Crystals of space group I2_12_12_1 that contain sulfur, calculated formation energy, lattice parameter b and density

For 9 crystals of space group I2_12_12_1 that contain sulfur, the formation energy, lattice parameter b and density were calculated at the MACE-MPA-0 level in MACE. The results are tabulated below. Whether each of these crystals could be synthesised was outside what the calculations showed. Some had been proposed only on paper.

| crystal | formation energy (eV/atom) | b (Å) | density (g/cm³) |
|---|---|---|---|
| Zn2HgS3 | -0.4117 | 6.6900 | 5.896 |
| InAgSeS | -0.4355 | 6.1515 | 5.101 |
| SnSeS | -0.3162 | 6.0585 | 4.096 |
| GaAgSeS | -0.4900 | 6.0497 | 5.003 |
| InAuSeS | -0.3066 | 6.2267 | 6.628 |
| ZnCdSeS | -0.6884 | 5.8162 | 4.824 |
| ZrSeS | -1.1251 | 6.1571 | 3.322 |
| AlAgSeS | -0.6902 | 6.0586 | 4.341 |
| InCuSeS | -0.4688 | 5.7442 | 5.090 |

In most cases, the crystals with the higher density also showed the higher formation energy. The trend did not hold for GaAgSeS compared with SnSeS. Although GaAgSeS had the higher density (5.003 g/cm³ versus 4.096 g/cm³), its formation energy (-0.4900 eV/atom) was lower than that of SnSeS (-0.3162 eV/atom). Of the entries, 3 contain indium. Their mean density was 5.606 g/cm³, against 4.580 g/cm³ for the others. The highest density in the table belonged to InAuSeS, at 6.628 g/cm³, and the lowest to ZrSeS, at 3.322 g/cm³. Replacing one element by the next one down its group raised the density each time (AlAgSeS 4.341 g/cm³, GaAgSeS 5.003 g/cm³, InAgSeS 5.101 g/cm³).